### Crystals of space group Imm2 that contain arsenic, minimum direct gap, shear modulus and lattice parameter a from calculation

For 7 crystals of space group Imm2 that contain arsenic, the minimum direct gap, shear modulus and lattice parameter a given below were calculated with r2SCAN using the unnamed plane-wave code.

| crystal | minimum direct gap (eV) | shear modulus (GPa) | a (Å) |
|---|---|---|---|
| Ga3AsP2 | 1.841 | 54.4 | 3.91 |
| In5AsP3N | 0.200 | 34.6 | 4.09 |
| Al5AsP3N | 1.586 | 55.9 | 3.76 |
| Sr2Ca2As2O | 1.573 | 36.0 | 4.63 |
| Al2InAs3 | 1.627 | 39.0 | 4.11 |
| In3AsP2 | 0.679 | 32.5 | 4.22 |
| Ga5AsP3N | 0.873 | 59.9 | 3.77 |

A larger lattice parameter a tends to go with a lower shear modulus. Although the lattice parameter a of Sr2Ca2As2O is larger than that of In5AsP3N (4.63 Å against 4.09 Å), its shear modulus is higher (36.0 GPa against 34.6 GPa).

Ga5AsP3N has the highest shear modulus in the table, at 59.9 GPa, and In3AsP2 the lowest, at 32.5 GPa. Down the group the shear modulus neither rises nor falls steadily: Al5AsP3N 55.9 GPa, Ga5AsP3N 59.9 GPa, In5AsP3N 34.6 GPa.